For 11 crystals that contain aluminium, the Drude plasma energy, product of resistivity and mean free path and Fermi velocity listed here were calculated with PBEsol, using Quantum ESPRESSO 7.5.

<table>
<tr><th>crystal</th><th>Drude plasma energy (eV)</th><th>resistivity × mean free path (×10⁻¹⁶ Ω m²)</th><th>mean Fermi velocity (×10⁵ m/s)</th></tr>
<tr><td>LiAl3 (Cu3Au type)</td><td>8.7</td><td>8.071</td><td>11.58</td></tr>
<tr><td>AlCu3 (Pmmm)</td><td>8.5</td><td>7.406</td><td>10.12</td></tr>
<tr><td>Al3Ni (Cu3Au type)</td><td>7.4</td><td>7.003</td><td>7.16</td></tr>
<tr><td>AlGaNi2 (Heusler)</td><td>7.3</td><td>7.149</td><td>7.20</td></tr>
<tr><td>AlGaRu2 (Heusler)</td><td>7.1</td><td>5.973</td><td>5.07</td></tr>
<tr><td>AlNi (Cmcm)</td><td>6.2</td><td>8.738</td><td>6.12</td></tr>
<tr><td>NbAlCo2 (P4/mmm)</td><td>5.3</td><td>8.114</td><td>3.93</td></tr>
<tr><td>TiAlW2 (P4/mmm)</td><td>5.0</td><td>9.877</td><td>4.10</td></tr>
<tr><td>TiAl (NiAs type)</td><td>4.9</td><td>8.022</td><td>3.06</td></tr>
<tr><td>TiAl2Ni (P4/mmm)</td><td>4.3</td><td>12.258</td><td>3.80</td></tr>
<tr><td>TaAlCoRu (P4mm)</td><td>3.7</td><td>13.817</td><td>2.95</td></tr>
</table>

- With 11.58 ×10⁵ m/s, LiAl3 has the highest Fermi velocity in the table, and TaAlCoRu has the lowest, at 2.95 ×10⁵ m/s.
- As a rule, the Drude plasma energy tends to be higher where the Fermi velocity is higher.
- Against this tendency, AlGaNi2 has a higher Fermi velocity than Al3Ni (7.20 ×10⁵ m/s against 7.16 ×10⁵ m/s) but a lower Drude plasma energy (7.3 eV against 7.4 eV).
- The 3 crystals that contain titanium have a mean Fermi velocity of 3.65 ×10⁵ m/s, the others one of 6.77 ×10⁵ m/s.